## Crystals that contain strontium: formation energy, volume per atom and band gap

This table collects 12 crystals that contain strontium together with their formation energy, volume per atom and band gap. The values come from calculations with r2SCAN, run in VASP 6.6.1.

| crystal | formation energy (eV/atom) | volume per atom (Å³) | band gap (eV) |
|---|---|---|---|
| BaSrNbAlO6 (I4/mmm) | -3.25 | 12.46 | 0.745 |
| BaSrTi2O6 (Cm) | -3.47 | 12.46 | 2.471 |
| Ba2SrTi3O9 (P-3m1) | -3.46 | 12.52 | 2.203 |
| SrCaTa2O6 (Imm2) | -3.11 | 12.77 | 0.000 |
| SrCaNb2O6 (Fm-3m) | -3.08 | 12.97 | 0.000 |
| Sr2ScTaO6 (P4/mmm) | -3.46 | 13.37 | 1.723 |
| SrAl2B2O7 (R32) | -3.11 | 13.97 | 5.253 |
| BaSrZrSnO6 (I-4) | -3.09 | 14.09 | 4.753 |
| Sr3HfSnO7 (I4mm) | -3.11 | 14.46 | 3.772 |
| Sr3Zr3In2C2 (P-4m2) | -0.17 | 23.88 | 0.000 |
| SrAlSn (P6_3/mmc) | -0.53 | 28.80 | 0.000 |
| Sr2TeSe (R-3m) | -2.19 | 34.22 | 2.185 |

Crystals with a higher formation energy mostly have a larger volume per atom as well. Here is one case that does not fit: the formation energy is -3.08 eV/atom for SrCaNb2O6 and -3.11 eV/atom for Sr3HfSnO7, while the volume per atom is 12.97 Å³ for SrCaNb2O6 and 14.46 Å³ for Sr3HfSnO7, so SrCaNb2O6 has the smaller volume per atom of the two. SrCaTa2O6 and Sr2ScTaO6 are another exception: SrCaTa2O6 has the higher formation energy (-3.11 eV/atom against -3.46 eV/atom), yet its volume per atom is smaller than that of Sr2ScTaO6 (12.77 Å³ against 13.37 Å³).